The table below gives calculated values of the volume per atom and maximum atomic spin moment for 14 crystals that contain iron. All calculations used PBEsol as implemented in VASP 6.6.1. Calculations of this kind do not show whether all of these crystals can be made, and some of them exist only on paper.

| crystal | volume per atom (Å³) | max. spin moment of an atom (μB) |
|---|---|---|
| Fe3Co3Ni3Pd2Pt (Pm) | 11.82 | 2.8 |
| Mn3FeIr12 (Im-3m) | 13.44 | 2.5 |
| Mn2Fe2Ni11Pd (Amm2) | 11.03 | 3.3 |
| YFeS3 (cubic perovskite) | 17.73 | 2.2 |
| Fe6SiGe2Sn3 (P3m1) | 15.22 | 1.5 |
| CdFe2Co4Si (R-3m) | 11.60 | 2.7 |
| V2FeRu (P4/mmm) | 12.34 | 1.3 |
| Na2FeO4 (Cmcm) | 13.58 | 1.3 |
| LiFeO2 (C2/m) | 8.48 | 2.4 |
| GdMgFe4 (F-43m) | 14.32 | 6.7 |
| FeCoCuPb (F-43m) | 14.03 | 2.8 |
| LiFeP2O7 (P2_1) | 11.84 | 4.1 |
| Fe2Co2NiPd (P3m1) | 11.53 | 2.6 |
| Fe5Co3Ni2 (P4/mmm) | 11.00 | 2.7 |

YFeS3 shows the largest volume per atom in the set, 17.73 Å³, and LiFeO2 the smallest, 8.48 Å³. The volume per atom and the maximum atomic spin moment do not appear to be related in any systematic way here.